We calculated the ionisation energy, band gap and surface energy of 7 films with (010) faces that contain oxygen with PBE, running the calculations in VASP 6.6.1. The table gathers the results.

```
crystal         crystal structure    film  ionisation energy (eV)  band gap (eV)  surface energy (J/m²)
La4S5O(010)                    Cm   4.3 Å                    5.17           2.41                    0.5
YNbO4(010)                   C2/c  11.1 Å                    7.11           3.45                    1.0
La2NiSnO6(010)             P2_1/c   8.7 Å                    4.85           0.70                    1.0
Cd2SnO4(010)                 Pbam   5.1 Å                    5.62           0.91                    0.8
ZrSiN2O(010)                   Cc   8.6 Å                    5.98           2.48                    1.4
NaNO2(010)                   Imm2   5.5 Å                    6.38           2.59                    0.3
LaInCu2O4(010)               C2/m   3.6 Å                    4.93           1.64                    0.5
```

Start by finding the ends of the range. YNbO4(010) has the highest ionisation energy in the table, 7.11 eV, and La2NiSnO6(010) has the lowest ionisation energy, 4.85 eV. There is a tendency here, though not a strict law. A higher ionisation energy generally goes with a larger band gap. Cd2SnO4(010) and La4S5O(010) run against this tendency. Cd2SnO4(010) has the higher ionisation energy of the two (5.62 eV and 5.17 eV), while its band gap is smaller (0.91 eV and 2.41 eV).